Calculations with GFN1-xTB in tblite were carried out for 13 point defects in crystals that contain nitrogen, and the resulting maximum shift of a host atom and outward shift of the neighbours are tabulated below.

```
crystal   crystal structure                                                                       defect  max. shift of a host atom (Å)  mean outward shift of neighbours (Å)
Ga4As3N               P-43m                                          As-on-Ga antisite, cell of 32 atoms                           0.52                                 0.518
Ti4CN3                Pm-3m                                   Ti vacancy (next to 6 N), cell of 31 atoms                           0.12                                 0.119
Si5GeN8                  Pm                            Ge-on-Si antisite (site 2 of 5), cell of 28 atoms                           0.13                                 0.113
InN                  I4/mmm        In vacancy, −2.4% biaxial strain in the (001) plane, cell of 31 atoms                           0.24                                 0.103
Ti8CN3                P-4m2                                   Ti vacancy (site 1 of 4), cell of 23 atoms                           0.14                                 0.096
B4AsN3                 Pmm2                                    N vacancy (site 1 of 2), cell of 31 atoms                           0.27                                 0.070
HfTi3N4              P4/mmm                                                 Hf vacancy, cell of 31 atoms                           0.10                                 0.059
B3PN2                    Cm                                    B vacancy (site 1 of 6), cell of 35 atoms                           0.30                                 0.057
Ti2CN                  R-3m  N-on-C antisite, +1.5% biaxial strain in the (0001) plane, cell of 28 atoms                           0.03                                 0.008
Ti4C3N                 R-3m                                    C vacancy (site 2 of 2), cell of 31 atoms                           0.02                                 0.006
HfTi3CN3                R3m                                          Ti-on-Hf antisite, cell of 32 atoms                           0.09                                −0.017
HfTi4N4                I4/m                                          Ti-on-Hf antisite, cell of 36 atoms                           0.05                                −0.033
V3CN2                 P-3m1                                                  C vacancy, cell of 23 atoms                           0.10                                −0.100
```

Crystals with a larger maximum shift of a host atom are generally found to have a larger outward shift of the neighbours as well, although the trend is not followed in every case. Exceptions do occur. For the B vacancy in B3PN2, a maximum shift of a host atom of 0.30 Å is found together with an outward shift of the neighbours of 0.057 Å, and for the Ti vacancy in Ti4CN3, a maximum shift of a host atom of 0.12 Å together with an outward shift of the neighbours of 0.119 Å. Thus the B vacancy in B3PN2 has the larger maximum shift of a host atom, but its outward shift of the neighbours is smaller. The same is observed for the C vacancy in V3CN2 relative to the N-on-C antisite in Ti2CN: with 0.10 Å against 0.03 Å, the maximum shift of a host atom of the C vacancy in V3CN2 is larger, and yet its outward shift of the neighbours is smaller, at −0.100 Å compared with 0.008 Å. At one end of the range lies the As-on-Ga antisite in Ga4As3N, whose maximum shift of a host atom of 0.52 Å is the largest in the table. At the other end lies the C vacancy in Ti4C3N, with 0.02 Å. The 7 crystals that contain titanium have a mean maximum shift of a host atom of 0.08 Å, whereas the mean for the others is 0.26 Å.